This table covers 7 arsenic-doped crystals. For each crystal it gives the change in volume per atom and distance to the site's neighbours. The values come from calculations with PBE in SIESTA 5.4.2.

\begin{tabular}{lrrrr}
\hline
crystal & crystal structure & defect & change in volume (\%) & mean distance to neighbours (Å) \\
\hline
SnSeS & C2 & As-doped, cell of 24 atoms & 0.278 & 2.7437 \\
ZnCdSeS & P3m1 & As-doped, cell of 32 atoms & 0.716 & 2.5496 \\
Cd3Se2S & R3 & As-doped, cell of 24 atoms & 0.992 & 2.6339 \\
Na2Te & Pnma & As-doped, cell of 24 atoms & -1.703 & 3.1836 \\
Si3Sn & P-4m2 & As-doped, cell of 32 atoms & -1.717 & 2.4850 \\
Na2Ag2TeSe & P4mm & As-doped, cell of 24 atoms & -0.022 & 2.9618 \\
MgPbSeS & R3m & As-doped, cell of 28 atoms & 0.343 & 2.8129 \\
\hline
\end{tabular}

As-doped Cd3Se2S has the largest change in volume per atom, with 0.992 %. As-doped Si3Sn has the smallest, with -1.717 %. For these crystals, knowing the distance to the site's neighbours does not help to guess the change in volume per atom. 4 crystals in the table contain sulfur. Their mean change in volume per atom is 0.582 %. The mean for the others is -1.147 %.